**Density and Fermi velocity of crystals that contain nitrogen**

For 6 crystals that contain nitrogen, the table reports density and Fermi velocity as obtained from calculations with AM05. These calculations were carried out in SIESTA 5.4.2. The mean atomic mass requires no calculation beyond the formula of each crystal.

\begin{tabular}{lrrrr}
\hline
crystal & structure & mean atomic mass (u) & density (g/cm³) & mean Fermi velocity (×10⁵ m/s) \\
\hline
TaMoN2 & P-6m2 & 76 & 12.4 & 3.6 \\
VMoN2 & P4/mmm & 44 & 7.8 & 4.0 \\
WMoN2 & Pmm2 & 77 & 12.8 & 5.7 \\
NbMoN2 & P-3m1 & 54 & 8.8 & 6.2 \\
TaWN & P3m1 & 126 & 16.6 & 6.4 \\
Hf2CN & P4/mmm & 96 & 13.5 & 9.2 \\
\hline
\end{tabular}

The data show a tendency for the mean atomic mass and the Fermi velocity to move together. A crystal with a higher mean atomic mass mostly has a higher Fermi velocity. A counterexample is found in TaMoN2 and VMoN2. With 76 u against 44 u, TaMoN2 has the higher mean atomic mass. With 3.6 ×10⁵ m/s against 4.0 ×10⁵ m/s, its Fermi velocity is still lower than that of VMoN2. At 9.2 ×10⁵ m/s, the Fermi velocity of Hf2CN is the highest in the set. At 3.6 ×10⁵ m/s, that of TaMoN2 is the lowest.